Data for crystals that contain zirconium: calculated volume per atom, band gap and density

We calculated the volume per atom, band gap and density of 14 crystals that contain zirconium with r2SCAN+D3(BJ)-ATM. The calculations were run in the unnamed plane-wave code, and the results are collected in the table below. The mean atomic mass needs no calculation of this kind, since it is fixed by the formula of each crystal. Calculations of this kind do not show whether all of these crystals can be made. Some of them exist only on paper.

| crystal | structure | mean atomic mass (u) | volume per atom (Å³) | band gap (eV) | density (g/cm³) |
|---|---|---|---|---|---|
| ZrHfO4 | Pc | 55.62 | 11.20 | 4.5 | 8.247 |
| ZrHfTi2O8 | Cm | 41.12 | 13.20 | 3.8 | 5.171 |
| KLaZr2O6 | P4/mmm | 45.64 | 14.03 | 3.6 | 5.404 |
| ZrTi3O8 | Cm | 30.23 | 12.57 | 3.3 | 3.995 |
| SrCaZrTiO6 | P-42c | 36.28 | 12.45 | 3.2 | 4.838 |
| NaLaZr2O6 | Fm-3m | 44.03 | 13.90 | 3.1 | 5.261 |
| Ba4ZrTi3O12 | Im-3m | 48.81 | 13.17 | 2.4 | 6.154 |
| ZrHfSe4 | P2/m | 97.60 | 25.62 | 0.7 | 6.327 |
| ZrS2 | Pnma | 51.78 | 17.93 | 0.7 | 4.795 |
| Zr2AsN | P4/mmm | 67.84 | 16.35 | 0.0 | 6.892 |
| ZrTi3Ge2 | I4mm | 63.35 | 16.98 | 0.0 | 6.195 |
| ZrTaCN | P3m1 | 74.55 | 11.85 | 0.0 | 10.447 |
| ZrAs | rock salt | 83.07 | 20.13 | 0.0 | 6.852 |
| Zr2CN | P4/mmm | 52.12 | 12.47 | 0.0 | 6.938 |

Broadly, the band gap moves against the mean atomic mass: a higher mean atomic mass mostly goes with a smaller band gap. Compare ZrHfO4 with NaLaZr2O6: the mean atomic mass of ZrHfO4 is higher (55.62 u against 44.03 u), while its band gap is larger (4.5 eV against 3.1 eV). This runs against the tendency. The same departure from the tendency also appears for ZrHfSe4 and ZrTi3Ge2: the mean atomic mass of ZrHfSe4 is higher (97.60 u versus 63.35 u), but its band gap is larger, at 0.7 eV compared with 0.0 eV. The 7 crystals that contain oxygen have a mean band gap of 3.4 eV. For the others the mean is 0.2 eV.